We computed maximum zone-centre phonon frequency without LO shift, density and band gap with GFN1-xTB in tblite for 10 crystals that contain silver, and the table gives the results.

```
crystal	max. phonon at Γ, no LO shift (cm⁻¹)	density (g/cm³)	band gap (eV)
Ag2I3 (R-3c)	148.02	6.1	0.00
CuAgHgI4 (P222)	176.73	5.7	2.94
Ag2IBr (P4/nmm)	133.58	6.5	1.62
NaAg3Cl4 (P-43m)	226.86	3.8	3.15
Ag2BrCl (P4/nmm)	200.10	5.8	1.54
NaAg3I4 (P-43m)	199.31	4.8	2.88
CuAg3Cl4 (P-43m)	246.02	4.3	1.87
LiAg3Cl4 (P-43m)	344.93	4.0	3.06
AgC12 (P6/mmm)	1495.75	2.9	0.00
CdAgC12 (P6/mmm)	1480.41	2.9	0.00
```

The highest maximum zone-centre phonon frequency without LO shift in the table belongs to AgC12 (1495.75 cm⁻¹), the lowest to Ag2IBr (133.58 cm⁻¹). For most of these crystals, a higher maximum zone-centre phonon frequency without LO shift goes along with a lower density.

Look at Ag2BrCl and CuAgHgI4 to see that the rule is not strict: Ag2BrCl has a higher maximum zone-centre phonon frequency without LO shift (200.10 cm⁻¹ against 176.73 cm⁻¹), but a higher density (5.8 g/cm³ against 5.7 g/cm³). If we split the table, the 4 crystals that contain iodine average 164.41 cm⁻¹ in maximum zone-centre phonon frequency without LO shift, the remaining ones 665.68 cm⁻¹.